Minimum direct gap and density across crystals of space group P3m1

The table below lists the minimum direct gap and density of 7 crystals of space group P3m1, calculated with r2SCAN+rVV10 in VASP. The mean atomic mass listed in the table follows from the formula of each crystal and does not depend on the calculations.

```
crystal,minimum direct gap (eV),density (g/cm³),mean atomic mass (u)
TiSn3SeS7,0.412,4.3,59
AlIn2As3,0.716,5.1,80
BaAlSiH,1.409,3.8,48
InAlSb2,0.886,5.0,96
GaH2N,3.880,3.5,21
TiAsCl,1.171,4.1,53
Al2GaP3,2.546,3.0,36
```

The table suggests that the mean atomic mass generally follows the density: crystals whose density is higher mostly have a mean atomic mass that is higher too. The tendency does not hold for AlIn2As3 and InAlSb2. With a higher density (5.1 g/cm³ against 5.0 g/cm³), AlIn2As3 still has a lower mean atomic mass (80 u against 96 u). Dividing the mean atomic mass by the volume per atom gives the density. In units of u and Å³ this ratio must be multiplied by 1.6605 to express the density in g/cm³. In the table, AlIn2As3 has the highest density and Al2GaP3 the lowest, with values of 5.1 g/cm³ and 3.0 g/cm³ respectively.